The table below lists the mean nearest-neighbour distance, bulk modulus and density of 16 crystals that contain lead, calculated with PBE in GPAW.

| crystal | structure | mean nearest-neighbour distance (Å) | bulk modulus (GPa) | density (g/cm³) |
|---|---|---|---|---|
| Si3PbC4 | P3m1 | 1.93 | 169.36 | 5.70 |
| SrTi2PbO6 | Pmm2 | 2.00 | 57.69 | 5.81 |
| SiPbO3 | cubic perovskite | 2.03 | 199.36 | 8.91 |
| SrSn2PbO6 | Fm-3m | 2.22 | 146.52 | 7.52 |
| Ba2SnPbO6 | Fm-3m | 2.28 | 116.83 | 7.50 |
| CuPbPF | P4/mmm | 2.31 | 54.76 | 6.81 |
| TiPbTeO2 | P4/mmm | 2.38 | 86.73 | 7.28 |
| CdPb2S3 | P-3m1 | 2.90 | 57.55 | 6.97 |
| YPbPS | P4/mmm | 2.90 | 69.86 | 6.06 |
| Li2CdPb | Heusler | 2.97 | 33.42 | 6.87 |
| Pb6SeS5 | C2/m | 2.99 | 51.99 | 7.46 |
| SnPb3SeS3 | Pm-3m | 3.01 | 51.39 | 6.95 |
| Li2InPb | Heusler | 3.02 | 33.37 | 6.60 |
| RbPbBr3 | cubic perovskite | 3.23 | 18.76 | 4.14 |
| MgPb3 | P-6m2 | 3.31 | 38.33 | 9.09 |
| NaPb | CsCl type | 3.33 | 23.83 | 6.70 |

Among the crystals considered, SiPbO3 has the highest bulk modulus (199.36 GPa) and RbPbBr3 the lowest (18.76 GPa). For most of the crystals, a higher bulk modulus goes together with a smaller mean nearest-neighbour distance. One departure from the trend involves Ba2SnPbO6 and SrTi2PbO6: Ba2SnPbO6 has the higher bulk modulus of the two (116.83 GPa versus 57.69 GPa) but the larger mean nearest-neighbour distance (2.28 Å versus 2.00 Å). Comparable values of the bulk modulus (57.69 GPa for SrTi2PbO6, 57.55 GPa for CdPb2S3) are accompanied by distinctly different values of the mean nearest-neighbour distance (2.00 Å and 2.90 Å). Averaged over the 5 crystals that contain oxygen, the bulk modulus is 121.43 GPa, and over the others 54.78 GPa.